### Results for crystals of two elements: band gaps

For 15 crystals of two elements, the band gaps were calculated with PBEsol0 using VASP 6.6.1. The results are collected in the following table. The geometries were not optimized with the present method. They had been relaxed with r2SCAN in advance. The column for mean atomic mass requires no calculation, since it is determined by the chemical formula.

| crystal | structure | band gap (eV) | mean atomic mass (u) |
|---|---|---|---|
| MgO | P4_2/mnm | 5.742 | 20 |
| PbSe2 | Pbcn | 1.105 | 122 |
| CrO | P4_2/mmc | 3.943 | 34 |
| BaO | P4_2/mnm | 3.529 | 77 |
| MgSe | rock salt | 3.278 | 52 |
| ZnS | NiAs type | 2.032 | 49 |
| CdO | P4_2/mnm | 1.688 | 64 |
| InN | zinc blende | 1.047 | 64 |
| SiO2 | rutile | 8.384 | 20 |
| ZnS | R3m | 3.874 | 49 |
| NaF | rock salt | 9.320 | 21 |
| TiO2 | Pbcn | 4.843 | 27 |
| MgTe | rock salt | 1.653 | 76 |
| ZnS | wurtzite | 4.004 | 49 |
| CdF2 | fluorite | 5.777 | 50 |

Ordering the crystals by band gap shows that the mean atomic mass mostly runs the other way. Those with a larger band gap usually have a lower mean atomic mass. A counterexample is provided by CdF2 and CrO. The former has the larger band gap, 5.777 eV as opposed to 3.943 eV, but the higher mean atomic mass, 50 u as opposed to 34 u. The comparison between BaO and CdO yields an additional exception, since BaO combines the larger band gap (3.529 eV versus 1.688 eV) with a mean atomic mass that is higher than that of CdO (77 u versus 64 u).